# Calculated bulk moduli of crystals of space group Fm-3m

We consider here 10 crystals of space group Fm-3m, whose bulk moduli were computed with r2SCAN in the unnamed code and are listed in the table that follows. The mean atomic mass depends only on the formula and is therefore not a calculated quantity.

```
crystal   bulk modulus (GPa)  mean atomic mass (u)
Hf                       103                178.49
Rb2TiCl6                  15                 47.94
LaBi                      51                173.94
K3GaF6                    44                 30.10
Ti                       112                 47.87
Cd                        53                112.41
Gd                        35                157.25
Fe3Ge                    155                 60.04
Mg                        39                 24.30
Ni3Al                    201                 50.77
```

Knowing the mean atomic mass of a crystal in this set would tell one little about its bulk modulus. The extremes of bulk modulus are found in Ni3Al (201 GPa) and Rb2TiCl6 (15 GPa).